# Calculated minimum optical phonon frequency, band gap and density of crystals that contain arsenic

The following table holds calculated values. It gives the minimum optical phonon frequency, band gap and density for 8 crystals that contain arsenic. The calculations used PBE+D3 in GPAW 26.7.0. Unlike the other columns, the mean atomic mass does not come from the calculations. It is read off the formula.

| crystal | structure | min. optical phonon at Γ (cm⁻¹) | band gap (eV) | density (g/cm³) | mean atomic mass (u) |
|---|---|---|---|---|---|
| Na3As | Fm-3m | 93.96 | 0.32 | 2.74 | 35.97 |
| AlAs | wurtzite | 68.50 | 1.74 | 3.65 | 50.95 |
| Ga2AsP | P3m1 | 61.89 | 0.78 | 4.59 | 61.34 |
| GaAlAs2 | P3m1 | 60.65 | 0.70 | 4.39 | 61.64 |
| GaAs | wurtzite | 52.93 | 0.29 | 5.11 | 72.32 |
| AlGaSbAs | P3m1 | 46.71 | 0.00 | 4.60 | 73.35 |
| InBSbAs | P3m1 | 39.00 | 0.00 | 5.81 | 80.58 |
| InAs | wurtzite | 37.02 | 0.00 | 5.49 | 94.87 |

Na3As has the highest minimum optical phonon frequency in the table, at 93.96 cm⁻¹. InAs has the lowest, at 37.02 cm⁻¹. Sorted by minimum optical phonon frequency, the crystals stand in exactly the reverse order of their mean atomic mass. There is no exception. Take AlAs 68.50 cm⁻¹, GaAs 52.93 cm⁻¹, InAs 37.02 cm⁻¹. These crystals differ in one element only, which moves down its group. The minimum optical phonon frequency falls every time. One should expect PBE+D3 to give band gaps somewhat below the measured values.